# Computed band gap, mean nearest-neighbour distance, density of states near the Fermi level and work function for films that contain oxygen

Using the unnamed code with PBE, I obtained the band gap, mean nearest-neighbour distance, density of states near the Fermi level and work function of 12 films that contain oxygen, listed in the table below.

```
crystal,crystal structure,film,band gap (eV),mean nearest-neighbour distance (Å),DOS within 0.2 eV of the Fermi level (states/eV per atom),work function (eV)
Y2BiO2(100),I4/mmm,7.8 Å,0.00,2.371,0.23,3.28
Ba6Pd5Pb4O15(100),–,"10 Å, Pb at the surface",0.00,2.198,0.27,4.01
WO2(100),rutile,12.5 Å,0.00,1.944,0.30,5.88
TiVO4(010),Cmmm,13.1 Å,0.00,1.872,0.37,5.38
VO2(100),–,"9 Å, O at the surface",0.00,1.838,0.40,5.74
TaWO4(100),P-42_1m,5.0 Å,0.00,1.914,0.42,4.99
Cu3SO2(101),–,"8 Å, S at the surface",0.00,1.964,0.42,5.34
HfNbO4(001),I4_1/a,10.4 Å,0.00,1.993,0.58,3.72
RuWO4(100),Cmmm,10.2 Å,0.00,1.928,0.64,5.55
CuO(101),P4_2/mmc,7.7 Å,0.00,1.877,0.71,5.40
IrO2(100),P4_2/mnm,9.1 Å,0.00,1.963,0.76,6.27
Ti3S2O(10-10),–,"8 Å, O at the surface",0.00,2.297,1.04,2.59
```

In general, the mean nearest-neighbour distance is smaller where the work function is larger, though not in every case. The tendency does not hold for IrO2(100) and TiVO4(010). The work function of IrO2(100) is larger (6.27 eV, against 5.38 eV for TiVO4(010)). Its mean nearest-neighbour distance is larger (1.963 Å, against 1.872 Å).

Likewise, WO2(100) does not follow the trend when compared with CuO(101). With a work function of 5.88 eV, WO2(100) exceeds the 5.40 eV of CuO(101), while its mean nearest-neighbour distance (1.944 Å) is larger than the 1.877 Å found for CuO(101). Y2BiO2(100) has the largest mean nearest-neighbour distance in the table, at 2.371 Å, while the smallest mean nearest-neighbour distance, 1.838 Å, belongs to VO2(100).